The following table gives maximum gap near the Fermi level and outward shift of the neighbours for each of 12 barium vacancies, as calculated at the PBEsol level in VASP.

| crystal | crystal structure | defect | max. gap near the Fermi level (eV) | mean outward shift of neighbours (Å) |
|---|---|---|---|---|
| BaCl2 | Pnma | Ba vacancy, cell of 23 atoms | 2.49 | -0.04 |
| BaTlSiH | P3m1 | Ba vacancy, cell of 35 atoms | 0.25 | 0.03 |
| Ba3MgNb2O9 | P-3m1 | Ba vacancy (site 1 of 2), cell of 29 atoms | 2.65 | 0.03 |
| Ba2HfTiO6 | Fm-3m | Ba vacancy, cell of 29 atoms | 2.35 | 0.04 |
| Ba3Zr2O7 | I4/mmm | Ba vacancy (9-fold site), cell of 23 atoms | 3.17 | 0.06 |
| BaLaAlO4 | I4mm | Ba vacancy, cell of 34 atoms | 3.02 | 0.07 |
| BaO2 | I4/mmm | Ba vacancy, cell of 23 atoms | 2.16 | 0.07 |
| BaSnO3 | cubic perovskite | Ba vacancy, cell of 39 atoms | 0.77 | 0.12 |
| Ba3TiMoO8 | R3m | Ba vacancy (6-fold site), cell of 25 atoms | 2.85 | 0.13 |
| Ba5SrO6 | C2/m | Ba vacancy (site 1 of 3), cell of 23 atoms | 2.63 | 0.25 |
| BaF2 | fluorite | Ba vacancy, cell of 23 atoms | 6.95 | 0.29 |
| Ba2SO | R-3m | Ba vacancy, cell of 27 atoms | 2.28 | 0.30 |

For these crystals, knowing the outward shift of the neighbours says little about the maximum gap near the Fermi level. Among these crystals, the Ba vacancy in BaF2 has the largest maximum gap near the Fermi level (6.95 eV), while the Ba vacancy in BaTlSiH has the smallest (0.25 eV).